The formation energy and volume per atom of 18 crystals that contain bismuth were obtained from PBEsol calculations performed with GPAW and are collected in the table. Unlike the other quantities, the mean atomic mass follows from the composition alone and was not obtained from the calculations.

| crystal | formation energy (eV/atom) | volume per atom (Å³) | mean atomic mass (u) |
|---|---|---|---|
| Ba2NbBiO6 (P4/mmm) | -2.406 | 15.580 | 67.3 |
| LaBi3 (Cu3Au type) | -0.610 | 30.115 | 191.5 |
| InAg9SnBi (Amm2) | -0.006 | 18.535 | 117.8 |
| Sn2Bi2O7 (Fd-3m) | -1.558 | 13.581 | 69.8 |
| NaHg2Bi (Heusler) | -0.181 | 25.439 | 158.3 |
| Na6BiSbO8 (P2) | -1.564 | 12.701 | 37.3 |
| BaSrBi4O12 (P2/m) | -1.438 | 16.683 | 69.6 |
| In2Bi (P-6m2) | 0.022 | 27.796 | 146.2 |
| AgBiSe2 (R3m) | -0.086 | 29.675 | 118.7 |
| RuBiO3 (cubic perovskite) | -0.770 | 12.064 | 71.6 |
| AlBiO4 (P-42_1m) | -1.632 | 11.427 | 50.0 |
| InTl2BiF6 (Fm-3m) | -1.854 | 20.701 | 84.7 |
| CuBiTeSe (R3m) | -0.005 | 30.001 | 119.8 |
| BiSb (rock salt) | 0.027 | 31.084 | 165.4 |
| Pb2Bi (P6_3/mmc) | 0.009 | 30.310 | 207.8 |
| In4B4Bi5As3 (Pmm2) | 0.455 | 24.921 | 110.8 |
| Bi2Se (I4_1/amd) | -0.132 | 31.216 | 165.6 |
| BiTeSe (C2/m) | -0.204 | 31.209 | 138.5 |

Crystals with a higher mean atomic mass tend to have a larger volume per atom as well. LaBi3 goes against this: its mean atomic mass is higher than that of BiTeSe (191.5 u against 138.5 u), yet its volume per atom is smaller (30.115 Å³ against 31.209 Å³). For InAg9SnBi and CuBiTeSe, the mean atomic mass is nearly identical (117.8 u and 119.8 u), but the volume per atom differs markedly (18.535 Å³ and 30.001 Å³).